# Overview of band gap, net spin moment per atom, electron affinity and ionisation energy in sheets that contain chlorine

Each of the 7 sheets that contain chlorine in the table was calculated with r2SCAN+rVV10 in VASP, and the columns give the resulting band gap, net spin moment per atom, electron affinity and ionisation energy. A prior relaxation with rev-vdW-DF2 provided the crystal structures for these calculations.

| crystal | form | band gap (eV) | net moment per atom (μB) | electron affinity (eV) | ionisation energy (eV) |
|---|---|---|---|---|---|
| CrClO | 2 layers | 1.459 | 1.000 | 4.953 | 6.412 |
| MnCdCl4 | 2 layers | 3.114 | 0.833 | 3.864 | 6.977 |
| CrCl3 | 2 layers | 2.442 | 0.750 | 4.926 | 7.369 |
| Ni2BrCl3 | single layer | 1.950 | 0.667 | 4.979 | 6.930 |
| VClO | 2 layers | 0.156 | 0.667 | 5.441 | 5.597 |
| Ag2ReCl6 | single layer | 1.435 | 0.333 | 5.275 | 6.711 |
| TiCl3 | 2 layers | 0.327 | 0.250 | 5.258 | 5.585 |

Of all entries, CrClO has the largest net spin moment per atom, 1.000 μB, and TiCl3 the smallest, 0.250 μB. In this table, the net spin moment per atom tends to fall as the electron affinity rises. Compare VClO and TiCl3: the electron affinity is 5.441 eV for VClO and 5.258 eV for TiCl3, yet the net spin moment per atom of VClO, 0.667 μB, is larger than that of TiCl3, 0.250 μB. CrClO and Ni2BrCl3 have nearly the same electron affinity, 4.953 eV and 4.979 eV, but clearly different net spin moment per atom: 1.000 μB against 0.667 μB.